**Calculated formation energy, volume per atom and band gap for crystals of space group Pmma that contain oxygen**

For this report, 6 crystals of space group Pmma that contain oxygen were studied. Their formation energy, volume per atom and band gap, as calculated with PBEsol in VASP, are shown in the table. The column with the mean atomic mass follows from the formula alone and is not a calculated result.

| crystal | formation energy (eV/atom) | mean atomic mass (u) | volume per atom (Å³) | band gap (eV) |
|---|---|---|---|---|
| InAu3O2 | -0.0782 | 123.0 | 18.631 | 0.00 |
| InAg3O2 | -0.1745 | 78.4 | 17.569 | 0.00 |
| TaNbO4F2 | -2.8593 | 47.0 | 15.122 | 1.17 |
| YZrNO2 | -2.5543 | 45.2 | 13.729 | 0.87 |
| ZnCdGeO4 | -1.4536 | 44.9 | 11.752 | 0.70 |
| ZnCuO2 | -0.7475 | 40.2 | 12.732 | 0.00 |

As a rough trend, the formation energy is lower for crystals whose band gap is larger. Among these crystals, the formation energy is highest for InAu3O2 (-0.0782 eV/atom) and lowest for TaNbO4F2 (-2.8593 eV/atom).